### Survey of crystals that contain bromine: effective hole mass and band gap

For 7 crystals that contain bromine, the effective hole mass and band gap were calculated with PBEsol, using PySCF. The table collects the results. The crystal structures had been relaxed with r2SCAN before these calculations. The column of mean atomic masses is derived from the formulas rather than computed.

```
crystal	structure	hole mass (mₑ)	band gap (eV)	mean atomic mass (u)
CsGeBr3	cubic perovskite	0.044	0.440	89.1
CsGeI2Br	P4/mmm	0.045	0.395	107.8
CsPbI2Br	P4/mmm	0.117	1.186	134.8
CsPbBrCl2	P4/mmm	0.154	1.457	98.2
CsAuBr3	I4/mmm	0.180	0.559	113.9
CsCaIBr2	P4/mmm	1.147	4.003	91.9
K3MoBr6	Fm-3m	2.189	1.356	69.3
```

Of all entries, K3MoBr6 shows the largest effective hole mass and CsGeBr3 the smallest effective hole mass. As a rule, though not without exceptions, a larger effective hole mass goes with a larger band gap in this table. Compare CsGeI2Br with CsGeBr3: a larger effective hole mass for CsGeI2Br (0.045 mₑ against 0.044 mₑ) comes with a smaller band gap (0.395 eV against 0.440 eV). As a rule, PBEsol gives band gaps below the measured ones.